**Results for sheets that contain molybdenum: minimum direct gap, mean nearest-neighbour distance, energy above the bulk and effective electron mass**

Using VASP with PBE+D3(BJ), I calculated the minimum direct gap, mean nearest-neighbour distance, energy above the bulk and effective electron mass of 7 sheets that contain molybdenum, as listed below.

```
crystal	form	minimum direct gap (eV)	mean nearest-neighbour distance (Å)	energy above the bulk (J/m²)	electron mass (mₑ)
WMoSe4	4 layers	1.17	2.532	0.581	0.73
W3MoS8	single layer	1.83	2.408	0.547	0.42
Mo2Se3S	single layer	1.57	2.465	0.540	0.62
WMoS4	single layer	1.79	2.405	0.539	0.43
W3MoTeS7	single layer	1.71	2.429	0.538	0.49
WMoO4	2 layers	1.54	2.037	0.471	0.43
ZrMo2O8	single layer	3.34	1.791	0.451	0.67
```

Of all the crystals in the table, WMoSe4 came out with the highest energy above the bulk, 0.581 J/m², while ZrMo2O8 came out with the lowest energy above the bulk, 0.451 J/m². There was a general tendency for a larger mean nearest-neighbour distance to go with a higher energy above the bulk. This did not hold for Mo2Se3S compared with W3MoS8. With a larger mean nearest-neighbour distance of 2.465 Å against 2.408 Å, Mo2Se3S still had a lower energy above the bulk, 0.540 J/m² against 0.547 J/m². Averaged over the 4 crystals that contain sulfur, the energy above the bulk was 0.541 J/m². For the others the mean was 0.501 J/m².